### Band gaps for a set of crystals that contain oxygen

We report calculated band gaps for 11 crystals that contain oxygen. Calculations used HSE06+D3(BJ) in VASP. Input structures were relaxed with PBEsol in a separate step. The mean atomic mass is not a calculated quantity. It follows directly from the chemical formula.

```
crystal	structure	band gap (eV)	mean atomic mass (u)
Al2O3	R-3c	8.0	20
SiO2	P3_121	7.7	20
MgAl2O4	spinel	7.0	20
LaCO	C2/m	4.4	56
MgZnO2	P3m1	3.5	30
KCuO	I4/mmm	3.0	40
La2TeO2	I4/mmm	2.9	87
In2O3	R-3c	2.7	56
BaCu2O2	I4_1/amd	2.6	59
Cu2O	Pn-3m	2.1	48
Ca8Bi4SO	Cmmm	1.4	86
```

- The largest band gap is found for Al2O3, the smallest band gap for Ca8Bi4SO.
- A higher mean atomic mass is mostly accompanied by a smaller band gap.
- For La2TeO2 and Cu2O the trend does not hold: La2TeO2 has the higher mean atomic mass (87 u, 48 u for Cu2O), and its band gap of 2.9 eV is larger than the 2.1 eV of Cu2O.
- Another exception concerns LaCO and KCuO. Although LaCO has the higher mean atomic mass of the two (56 u against 40 u), the band gap of LaCO is larger (4.4 eV against 3.0 eV).
- Averaged over the 3 crystals that contain copper, the band gap is 2.6 eV. The other crystals average 4.7 eV.